Here we gather the calculated change in volume per atom and distance to the site's neighbours of 11 silver-doped crystals. Every value was obtained with SevenNet-0+D3(BJ) using SevenNet 0.13.0.

```
crystal    crystal structure                      defect  change in volume (%)  mean distance to neighbours (Å)
HfSiO4                 F-43m  Ag-doped, cell of 24 atoms                  0.07                            1.985
SiO2                I4_1/amd  Ag-doped, cell of 30 atoms                  8.33                            2.040
MgZnSi2O6                 R3  Ag-doped, cell of 40 atoms                  2.10                            2.125
Mg2TiO4                 Imma  Ag-doped, cell of 28 atoms                  2.62                            2.141
MgZn3O4                 P3m1  Ag-doped, cell of 32 atoms                  1.94                            2.212
MgO                rock salt  Ag-doped, cell of 32 atoms                  2.86                            2.248
ZnSnP2                 I-42d  Ag-doped, cell of 32 atoms                 −0.46                            2.461
CuInS2                 I-42d  Ag-doped, cell of 32 atoms                 −0.22                            2.485
Mg7ZnS8                 Cmmm  Ag-doped, cell of 48 atoms                  0.85                            2.661
HgIBr                  P-4m2  Ag-doped, cell of 24 atoms                 −2.47                            2.667
Sb2Te3                  R-3m  Ag-doped, cell of 35 atoms                 −1.48                            2.984
```

The table suggests that the distance to the site's neighbours runs against the change in volume per atom, so that a larger change in volume per atom generally goes along with a smaller distance to the site's neighbours. A counterexample is provided by Ag-doped MgO, whose change in volume per atom of 2.86 % is larger than the 0.07 % of Ag-doped HfSiO4, while its distance to the site's neighbours (2.248 Å) is nevertheless larger than the 1.985 Å of Ag-doped HfSiO4. Grouping the table in two, the 6 crystals that contain oxygen reach a mean change in volume per atom of 2.99 %, and the other crystals one of −0.76 %. The change in volume per atom ranges from −2.47 % for Ag-doped HgIBr up to 8.33 % for Ag-doped SiO2, so these two crystals mark the smallest and the largest change in volume per atom in the table.